# Results for elemental crystals: Fermi velocity and density of states near the Fermi level

The table covers 19 elemental crystals. Its columns give the Fermi velocity and density of states near the Fermi level. Every value comes from a calculation with WC in Elk 10.4.9. The structures used here come from an earlier relaxation with PBE.

```
crystal,mean Fermi velocity (×10⁵ m/s),DOS within 0.2 eV of the Fermi level (states/eV per atom)
Zn (hcp),13.83,0.200
Ir (hcp),5.19,1.230
Ag (fcc),13.82,0.276
Pd (hcp),2.37,2.455
W (bcc),8.05,0.459
Co (fcc),3.70,1.191
Ir (bcc),3.78,1.809
Ti (bcc),2.97,2.287
Zr (hcp),2.89,1.028
Cu (fcc),10.73,0.309
Au (fcc),13.14,0.294
Nb (bcc),5.54,1.537
Na (bcc),10.61,0.466
Ca (bcc),3.02,1.553
V (bcc),3.90,1.796
Li (bcc),8.42,0.478
Ru (hcp),6.66,0.811
Mo (bcc),7.83,0.626
Tl (hcp),10.68,0.442
```

The Fermi velocity ranges from 2.37 ×10⁵ m/s for Pd to 13.83 ×10⁵ m/s for Zn. The Fermi velocity tends to fall as the density of states near the Fermi level rises. It is mostly lower where the density of states near the Fermi level is higher. V is an exception. Its density of states near the Fermi level is higher than that of Zr, 1.796 states/eV per atom against 1.028 states/eV per atom. Yet its Fermi velocity is higher, 3.90 ×10⁵ m/s against 2.89 ×10⁵ m/s. Averaged over the 4 crystals that have the fcc structure, the Fermi velocity is 10.35 ×10⁵ m/s. Averaged over the others, it is 6.38 ×10⁵ m/s.